## Table of gap between filled and empty levels, maximum atomic spin moment and change in volume per atom for point defects in crystals that contain germanium

For 8 point defects in crystals that contain germanium, the gap between filled and empty levels, maximum atomic spin moment and change in volume per atom were calculated with HSE06 using the unnamed code, and the results are collected in the table below.

```
crystal   crystal structure                      defect  gap between filled and empty levels (eV)  max. spin moment of an atom (μB)  change in volume (%)
CaGe2O5                Pbam   P-doped, cell of 32 atoms                                       1.8                             0.428                   5.1
CaTiGeO5               C2/c   P-doped, cell of 32 atoms                                       2.0                             0.389                   4.4
GeNi2O4              spinel  Pb-doped, cell of 28 atoms                                       2.2                             1.732                   4.3
Ge3N4                P6_3/m                    8.33% Ni                                       0.6                             1.940                   0.7
GeO2                 P3_121                    11.1% Ni                                       1.6                             2.197                   0.4
CdGeP2                I-42d  Ti-doped, cell of 32 atoms                                       1.4                             1.401                  −0.4
MgGeP2                I-42d                      10% Ag                                       0.2                             0.136                  −0.4
GeTe                    R3m                    6.25% Fe                                       0.8                             3.634                  −1.4
```

P-doped CaGe2O5 tops the table for change in volume per atom with 5.1 %, while GeTe with 6.25% Fe comes last with −1.4 %. There is a broad tendency for a larger gap between filled and empty levels to go with a larger change in volume per atom. The tendency does not hold for Pb-doped GeNi2O4 and P-doped CaGe2O5. The gap between filled and empty levels is 2.2 eV for Pb-doped GeNi2O4 and 1.8 eV for P-doped CaGe2O5, while the change in volume per atom is 4.3 % and 5.1 % respectively, so the change in volume per atom of Pb-doped GeNi2O4 is smaller. A second departure from the trend is found for Ti-doped CdGeP2 and Ge3N4 with 8.33% Ni. Although the gap between filled and empty levels of Ti-doped CdGeP2 is larger (1.4 eV compared with 0.6 eV), its change in volume per atom is smaller, at −0.4 % against 0.7 % for Ge3N4 with 8.33% Ni. Averaged over the 4 crystals that contain oxygen, the change in volume per atom is 3.5 %. The remaining crystals average −0.4 %.